## Computed product of resistivity and mean free path and phonon-limited resistivity at 300 K for crystals of two elements

Each row of the table is one of 7 crystals of two elements. The columns give the product of resistivity and mean free path and phonon-limited resistivity at 300 K. These are results of PBEsol calculations in the unnamed plane-wave code.

```
crystal  structure  resistivity × mean free path (×10⁻¹⁶ Ω m²)  resistivity from phonons at 300 K (μΩ cm)
Nb2Mo3        R-3m                                        7.19                                       5.17
CuAg2       I4/mmm                                        8.28                                       2.31
Ag2Au         Cmcm                                        9.40                                       2.93
Ti2Mo3        R-3m                                       10.70                                      27.20
Hf2Al       I4/mcm                                       12.67                                      51.95
NaSr     CsCl type                                       16.74                                       6.88
Zr2S      P6_3/mmc                                       25.65                                      48.31
```

No crystal in the table has a phonon-limited resistivity at 300 K above that of Hf2Al, which is 51.95 μΩ cm. No crystal has one below that of CuAg2, which is 2.31 μΩ cm. As a rule, a higher phonon-limited resistivity at 300 K goes with a larger product of resistivity and mean free path in this table. Not every pair follows the trend. For Nb2Mo3, the phonon-limited resistivity at 300 K is 5.17 μΩ cm and the product of resistivity and mean free path is 7.19 ×10⁻¹⁶ Ω m². For CuAg2, they are 2.31 μΩ cm and 8.28 ×10⁻¹⁶ Ω m². So Nb2Mo3 has the higher phonon-limited resistivity at 300 K but the smaller product of resistivity and mean free path.